Calculations with HSE06@PBE, performed in GPAW 26.7.0, yield the band gaps of the 12 crystals of four elements listed below. All calculations use structures relaxed beforehand with PBEsol. The column of mean atomic masses does not derive from the calculations. It follows from the composition given by the formula.

| crystal | structure | band gap (eV) | mean atomic mass (u) |
|---|---|---|---|
| Al2Ga4PN5 | P1 | 2.5 | 36.2 |
| RbNaBeF4 | P6_3 | 8.4 | 27.6 |
| ZnAgPS4 | I-4 | 3.6 | 47.5 |
| LiAg3C2O6 | P1 | 2.3 | 37.5 |
| HfZn2SiO6 | R3 | 5.4 | 43.3 |
| Zn2CdTe2Se | I-4m2 | 1.7 | 96.2 |
| LiLu4AlSe8 | F-43m | 1.5 | 97.5 |
| CaHfO2F2 | R3m | 6.5 | 48.1 |
| Cs2Sn2BrCl5 | Cmmm | 1.0 | 76.0 |
| Rb2TeBr3Cl3 | R3m | 2.9 | 71.6 |
| Zn2CdHgTe4 | I-4 | 1.3 | 119.3 |
| Li6HS2I | C2 | 4.0 | 23.4 |

Crystals with a higher mean atomic mass tend to have a smaller band gap. A counterexample is provided by CaHfO2F2 and Al2Ga4PN5. The mean atomic mass is 48.1 u for CaHfO2F2 and 36.2 u for Al2Ga4PN5, so that of CaHfO2F2 is higher. The band gap is 6.5 eV for CaHfO2F2 and 2.5 eV for Al2Ga4PN5, so that of CaHfO2F2 is larger. Likewise, ZnAgPS4 has a higher mean atomic mass than LiAg3C2O6, at 47.5 u compared with 37.5 u, but the band gap of ZnAgPS4 (3.6 eV) is larger than that of LiAg3C2O6 (2.3 eV). The band gap ranges from 1.0 eV for Cs2Sn2BrCl5 to 8.4 eV for RbNaBeF4.

The calculations do not show which of these crystals can actually be prepared. Some have been described only theoretically.